## Computed electron affinity and minimum direct gap of films with (001) faces

Here I collect 16 films with (001) faces and give their electron affinity and minimum direct gap, each calculated with PBEsol using GPAW. The geometries were fixed in advance by a relaxation with PBE, and these calculations used them as they were.

| crystal | crystal structure | film | electron affinity (eV) | minimum direct gap (eV) |
|---|---|---|---|---|
| Na3HF2(001) | C2/m | 19.0 Å | 0.71 | 3.87 |
| ZrGeO4(001) | – | 11 Å, O at the surface | 4.13 | 3.48 |
| TlCl(001) | rock salt | 6.5 Å | 2.41 | 3.28 |
| ZnWO4(001) | P2/c | 10.0 Å | 4.75 | 3.24 |
| SnF2(001) | P4_12_12 | 6.3 Å | 2.79 | 3.04 |
| SiGeO4(001) | P2_1/c | 9.4 Å | 4.58 | 2.56 |
| GeO2(001) | P4_12_12 | 11.0 Å | 6.10 | 2.04 |
| HfTiO4(001) | P2/c | 10.2 Å | 4.08 | 2.02 |
| Cd2P3Cl(001) | C2/c | 3.8 Å | 3.43 | 1.87 |
| TaNO(001) | P2_1/c | 10.3 Å | 5.18 | 1.82 |
| CsI3(001) | Pnma | 10.5 Å | 4.18 | 1.79 |
| Ti2Ge3O10(001) | – | 7 Å, Ti at the surface | 4.05 | 1.51 |
| Ge3SeO5(001) | – | 11 Å, Se at the surface | 4.75 | 1.29 |
| Si(001) | C2/m | 17.4 Å, H-capped | 3.95 | 1.04 |
| PbS(001) | rock salt | 18.1 Å | 3.54 | 1.01 |
| SrCuO2(001) | Cmcm | 4.0 Å | 3.92 | 0.48 |

Knowing the electron affinity of a crystal in this table tells me little about its minimum direct gap. I find almost the same electron affinity for ZrGeO4(001) and CsI3(001), 4.13 eV against 4.18 eV, while the minimum direct gap differs clearly: 3.48 eV against 1.79 eV. I find the largest minimum direct gap for Na3HF2(001), 3.87 eV, and the smallest for SrCuO2(001), 0.48 eV.